Listed here are 7 crystals of three elements together with their elastic constant C11, density, elastic constant C13 and maximum zone-centre phonon frequency without LO shift, as calculated in UPET 0.3.1 at the PET-OMat-S level.

| crystal | C11 (GPa) | density (g/cm³) | C13 (GPa) | max. phonon at Γ, no LO shift (cm⁻¹) |
|---|---|---|---|---|
| Li2ZnSi3 (P3m1) | 131 | 2.89 | 23.9 | 363.4 |
| NiIrAs (P4/nmm) | 252 | 13.28 | 169.4 | 309.8 |
| CrInO3 (R3c) | 306 | 6.18 | 109.1 | 612.1 |
| Al2Co3Cu3 (R-3m) | 266 | 7.39 | 73.5 | 320.3 |
| MgSnAs2 (R3m) | 73 | 4.23 | 22.6 | 304.4 |
| Al3CuRu2 (P4/mmm) | 267 | 7.10 | 96.3 | 383.2 |
| Sc5In2N7 (R-3m) | 371 | 5.48 | 88.2 | 617.0 |

Where the maximum zone-centre phonon frequency without LO shift is higher, the elastic constant C11 is usually higher too, although the relation is not strict. Li2ZnSi3 and NiIrAs run against this trend. The maximum zone-centre phonon frequency without LO shift of Li2ZnSi3 is higher (363.4 cm⁻¹ versus 309.8 cm⁻¹), while its elastic constant C11 is lower (131 GPa versus 252 GPa). A similar maximum zone-centre phonon frequency without LO shift does not guarantee a similar elastic constant C11: NiIrAs and MgSnAs2 have a maximum zone-centre phonon frequency without LO shift of 309.8 cm⁻¹ and 304.4 cm⁻¹, but an elastic constant C11 of 252 GPa and 73 GPa.